Using UPET, the maximum zone-centre phonon frequency without LO shift and elastic constant C44 of 15 crystals that contain fluorine were calculated with PET-MAD-S 1.6. The results are tabulated below.

| crystal | max. phonon at Γ, no LO shift (cm⁻¹) | C44 (GPa) |
|---|---|---|
| CsGeI2F (P4/mmm) | 141.4 | 14.3 |
| CsRbF2 (P4/mmm) | 179.5 | 8.3 |
| CsKF2 (P4/mmm) | 214.3 | 6.3 |
| BaSrI2F2 (R-3m) | 219.4 | 1.6 |
| CaMgBiF (P4/nmm) | 307.0 | 21.8 |
| ScZn2Se3F (P-6m2) | 330.9 | 8.2 |
| Y3Si2F (P-4m2) | 337.2 | 14.1 |
| BaSrF4 (P4/nmm) | 352.6 | 31.1 |
| CaPbF4 (P4/mmm) | 359.2 | 25.1 |
| BaCuF3 (cubic perovskite) | 366.2 | 9.3 |
| Ba2CaF6 (P-3m1) | 378.5 | 29.6 |
| Rb2CuBiF6 (P4/mmm) | 380.2 | 11.7 |
| TaSF2 (P4/mmm) | 535.2 | 27.3 |
| Ba2MgF6 (P-3m1) | 573.4 | 33.1 |
| HfAlN2F (P-6m2) | 870.6 | 35.6 |

Where the elastic constant C44 is higher, the maximum zone-centre phonon frequency without LO shift is usually higher too. Not all crystals follow this pattern. For CsGeI2F, the elastic constant C44 is 14.3 GPa and thus higher than the 8.2 GPa of ScZn2Se3F, while the maximum zone-centre phonon frequency without LO shift of CsGeI2F (141.4 cm⁻¹) is lower than that of ScZn2Se3F (330.9 cm⁻¹). The highest maximum zone-centre phonon frequency without LO shift in the table is found for HfAlN2F (870.6 cm⁻¹), the lowest for CsGeI2F (141.4 cm⁻¹). The mean maximum zone-centre phonon frequency without LO shift is 178.4 cm⁻¹ for the 3 crystals that contain caesium and 417.5 cm⁻¹ for all others.